Elastic constant C11 and minimum optical phonon frequency of crystals of space group P3m1

For 7 crystals of space group P3m1, the elastic constant C11 and minimum optical phonon frequency were calculated with EAM using LAMMPS 22 Jul 2025, and the results are given below.

| crystal | C11 (GPa) | min. optical phonon at Γ (cm⁻¹) |
|---|---|---|
| Fe2Co5Pt3 | 256 | 33.87 |
| Fe2Co5Ni3 | 255 | 38.66 |
| Fe2Co5Pd3 | 243 | 35.38 |
| Co2Ni3Pd | 277 | 58.12 |
| AlCuAg | 181 | 77.65 |
| Fe3Co10Pt | 230 | 25.97 |
| Zr2Ta | 206 | 50.62 |

The elastic constant C11 and the minimum optical phonon frequency appear to be unrelated for the crystals listed here. The average minimum optical phonon frequency differs between the 4 crystals that contain iron (33.47 cm⁻¹) and the rest of the table (62.13 cm⁻¹).